The density and volume per atom of crystals of three elements

The following table holds results for 11 crystals of three elements, namely their density and volume per atom. These were computed with MS0 in VASP. No calculation is involved in the mean atomic mass, which is obtained from the formula.

```json
[
  {"crystal": "HfRu2Si2 (I4/mmm)", "density (g/cm³)": 9.5, "mean atomic mass (u)": 87, "volume per atom (Å³)": 15.2},
  {"crystal": "ScAuO2 (P6_3/mmc)", "density (g/cm³)": 8.1, "mean atomic mass (u)": 68, "volume per atom (Å³)": 14.0},
  {"crystal": "HfNiSi4 (R-3m)", "density (g/cm³)": 6.3, "mean atomic mass (u)": 58, "volume per atom (Å³)": 15.3},
  {"crystal": "As2SeO2 (I4/mmm)", "density (g/cm³)": 6.1, "mean atomic mass (u)": 52, "volume per atom (Å³)": 14.2},
  {"crystal": "NiPdSi4 (P4/mmm)", "density (g/cm³)": 5.3, "mean atomic mass (u)": 46, "volume per atom (Å³)": 14.5},
  {"crystal": "In3AsP2 (Imm2)", "density (g/cm³)": 5.0, "mean atomic mass (u)": 80, "volume per atom (Å³)": 26.8},
  {"crystal": "AlAgSe2 (I-42d)", "density (g/cm³)": 5.0, "mean atomic mass (u)": 73, "volume per atom (Å³)": 24.5},
  {"crystal": "P2SeO2 (I4/mmm)", "density (g/cm³)": 4.6, "mean atomic mass (u)": 35, "volume per atom (Å³)": 12.6},
  {"crystal": "AlGaSe5 (I-4)", "density (g/cm³)": 4.5, "mean atomic mass (u)": 70, "volume per atom (Å³)": 25.8},
  {"crystal": "TiNiSi4 (R-3m)", "density (g/cm³)": 4.1, "mean atomic mass (u)": 36, "volume per atom (Å³)": 14.6},
  {"crystal": "Si5GeSn2 (Cmm2)", "density (g/cm³)": 3.9, "mean atomic mass (u)": 56, "volume per atom (Å³)": 23.7}
]
```

As a general tendency, the volume per atom and the mean atomic mass rise together: crystals whose volume per atom is larger usually have a higher mean atomic mass. One exception is AlGaSe5 compared with HfRu2Si2: its volume per atom is larger, 25.8 Å³ against 15.2 Å³, but its mean atomic mass of 70 u is lower than the 87 u of HfRu2Si2. Compare HfRu2Si2 and HfNiSi4: the volume per atom is nearly equal (15.2 Å³ and 15.3 Å³), yet the mean atomic mass differs clearly (87 u and 58 u).